The table lists 18 crystals that contain nickel with their densities of states near the Fermi level, calculated with PBE in CP2K. The structures used here had first been relaxed with PBEsol. Only the mean atomic mass is taken from the formula. The other values are calculated.

```
crystal,structure,mean atomic mass (u),DOS within 0.2 eV of the Fermi level (states/eV per atom)
NiPtGe,Pmmn,109,0.516
Ni3Pt2Ru3,P4mm,109,1.290
Ni2PdSb4,C2/m,102,0.519
NiPtGe2,P2_1/m,100,0.352
Ni5AuSn2,Amm2,91,0.597
NiPd2RuGe2,P-6m2,86,0.554
Al6NiPt3,P3m1,81,0.191
YNi,Pnma,74,0.738
ZnGaNi2,P4/mmm,63,0.530
CaNi2Ge2,I4/mmm,61,0.614
YAlNi,P-62m,58,0.756
NbCoNiSi2,I-4m2,53,0.606
YNi2Si2,I4/mmm,52,0.613
YNiSi3,Cmmm,46,0.270
CaZnNiP2,I-4m2,45,0.452
CoNiRuSi6,Imm2,43,0.355
MgNi3C,Pm-3m,42,0.868
FeCoNiSi6,Imm2,38,0.400
```

- Of all entries, Ni3Pt2Ru3 has the highest density of states near the Fermi level (1.290 states/eV per atom) and Al6NiPt3 has the lowest (0.191 states/eV per atom).
- The density of states near the Fermi level and the mean atomic mass vary here without a clear connection.
- Ni5AuSn2 and NbCoNiSi2 have nearly the same density of states near the Fermi level, 0.597 states/eV per atom and 0.606 states/eV per atom, but clearly different mean atomic masses, 91 u and 53 u.

These results say nothing about whether each crystal can be made. Several exist only as calculated structures.